**Computed values for crystals that contain rhodium: Fermi velocity and density of states near the Fermi level**

For 12 crystals that contain rhodium, the Fermi velocity and density of states near the Fermi level were calculated with PBE using VASP 6.6.1, and the results are given below. The structures used here were not relaxed with the same method. They had been relaxed with PBEsol first. Unlike the other columns, the mean atomic mass needs no calculation. The formula gives it.

```
crystal  structure  mean Fermi velocity (×10⁵ m/s)  mean atomic mass (u)  DOS within 0.2 eV of the Fermi level (states/eV per atom)
Al2RhOs    Heusler                            8.20                  86.8                                                        0.3
Li2GaRh      F-43m                            7.81                  46.6                                                        0.3
AlCuRh        P3m1                            5.51                  64.5                                                        0.5
YRh      CsCl type                            4.92                  95.9                                                        0.5
Al2PtRh       C2/m                            5.22                  88.0                                                        0.6
Co2RhMo     P4/mmm                            2.96                  79.2                                                        0.8
NbCo2Rh     P4/mmm                            3.15                  78.4                                                        0.9
AlCoRh        P3m1                            2.96                  62.9                                                        0.9
FeRh     CsCl type                            3.12                  79.4                                                        1.0
Ti2PtRh     P4/mmm                            3.33                  98.4                                                        1.2
Cu2PtRh     P4/mmm                            2.68                 106.3                                                        1.3
PtRh         P-3m1                            3.26                 149.0                                                        1.8
```

Which crystal has the highest Fermi velocity? It is Al2RhOs, at 8.20 ×10⁵ m/s. The lowest belongs to Cu2PtRh, at 2.68 ×10⁵ m/s. A rough rule holds in this set. A higher density of states near the Fermi level tends to come with a lower Fermi velocity. Treat it as a tendency only. Here is a case that breaks the rule. Ti2PtRh has a density of states near the Fermi level of 1.2 states/eV per atom, Co2RhMo one of 0.8 states/eV per atom. So the density of states near the Fermi level is higher for Ti2PtRh. Its Fermi velocity is 3.33 ×10⁵ m/s, though, and that is higher than 2.96 ×10⁵ m/s for Co2RhMo. Now group the crystals. Take the 3 that contain cobalt. Their Fermi velocity averages 3.02 ×10⁵ m/s. For the rest, the average is 4.89 ×10⁵ m/s.